Calculated maximum atomic spin moment and degree of spin polarisation near the Fermi level of crystals that contain vanadium

The table lists the calculated maximum atomic spin moment and degree of spin polarisation near the Fermi level of 10 crystals that contain vanadium, obtained with MS2 in VASP 6.6.1. All crystal structures were relaxed beforehand with PBEsol.

| crystal | max. spin moment of an atom (μB) | degree of spin polarisation (%) |
|---|---|---|
| VMnP2Br2 (Pm) | 2.007 | 49 |
| VCuTeO (P4/nmm) | 1.972 | 68 |
| TaVO4 (Cmmm) | 1.781 | 88 |
| LaVO3 (cubic perovskite) | 1.712 | 100 |
| NbVO4 (Cmmm) | 1.653 | 72 |
| Nb2VC (P6_3/mmc) | 1.543 | 28 |
| NbVSe4 (Cmmm) | 1.436 | 40 |
| La2VFeS6 (Fm-3m) | 1.346 | 99 |
| VSnS4 (Cmmm) | 1.303 | 66 |
| TiVO4 (Cmmm) | 1.011 | 100 |

The data show no clear connection between the degree of spin polarisation near the Fermi level and the maximum atomic spin moment. VMnP2Br2 has the largest maximum atomic spin moment in the table (2.007 μB), and TiVO4 has the smallest maximum atomic spin moment (1.011 μB).